### Crystals of space group Immm, density and volume per atom from calculation

For 11 crystals of space group Immm, density and volume per atom were computed at the r2SCAN level using VASP and are summarized in the table. Unlike the other columns, the mean atomic mass follows from the chemical formula rather than from calculation.

| crystal | density (g/cm³) | volume per atom (Å³) | mean atomic mass (u) |
|---|---|---|---|
| W3SiO8 | 9.593 | 10.207 | 59.0 |
| Hf2TiO6 | 9.073 | 10.185 | 55.6 |
| Fe2MoB4 | 7.196 | 8.271 | 35.8 |
| WMo3Si8 | 7.194 | 13.394 | 58.0 |
| SiGeSn2O8 | 6.265 | 10.295 | 38.8 |
| Si3PbO8 | 6.242 | 9.299 | 35.0 |
| Sn3TeSe2 | 6.142 | 28.913 | 106.9 |
| TaNbO5 | 6.066 | 13.838 | 50.6 |
| NbV2SnO8 | 5.561 | 10.986 | 36.8 |
| Ca2CoO3 | 4.207 | 12.309 | 31.2 |
| RbK2Cl3 | 2.279 | 32.792 | 45.0 |

A higher density is mostly accompanied by a smaller volume per atom. Sn3TeSe2 deviates from this trend: its density (6.142 g/cm³) exceeds that of Ca2CoO3 (4.207 g/cm³), yet its volume per atom (28.913 Å³) is larger than that of Ca2CoO3 (12.309 Å³). The mean atomic mass of Sn3TeSe2 (106.9 u) exceeds that of Ca2CoO3 (31.2 u). Because density is mean atomic mass over volume per atom, this is why Sn3TeSe2 is denser although its volume per atom is larger. Another exception concerns W3SiO8 and Fe2MoB4. Although W3SiO8 has the higher density of the two (9.593 g/cm³ against 7.196 g/cm³), the volume per atom of W3SiO8 is larger (10.207 Å³ against 8.271 Å³). Density is the mean atomic mass divided by the volume per atom. For W3SiO8 the mean atomic mass is 59.0 u, against 35.8 u for Fe2MoB4, which makes W3SiO8 denser despite its larger volume per atom. The largest volume per atom is found for RbK2Cl3, the smallest volume per atom for Fe2MoB4.